# Calculated Poisson's ratio, longitudinal speed of sound and Debye temperature of crystals of two elements

All Poisson's ratio, longitudinal speed of sound and Debye temperature values for the 6 crystals of two elements below were calculated in SIESTA at the vdW-DF level.

```
crystal,Poisson's ratio,longitudinal speed of sound (km/s),elastic Debye temperature (K)
TaCo3 (Cu3Au type),0.28,5.76,455.63
Co3Mo (Cu3Au type),0.27,6.60,534.97
LiMg (P4/mmm),0.21,6.03,436.78
LiMg (CsCl type),0.21,6.27,456.30
OsS2 (Pa-3),0.20,6.14,490.69
Mg2Si (antifluorite),0.16,7.69,568.21
```

The Debye temperature ranges from 436.78 K for LiMg (P4/mmm) up to 568.21 K for Mg2Si. There is a general tendency for the longitudinal speed of sound to be higher in crystals whose Debye temperature is higher. The tendency does not hold for every pair. TaCo3 has the higher Debye temperature (455.63 K against 436.78 K for LiMg (P4/mmm)), yet its longitudinal speed of sound of 5.76 km/s is lower than that of LiMg (P4/mmm), at 6.03 km/s.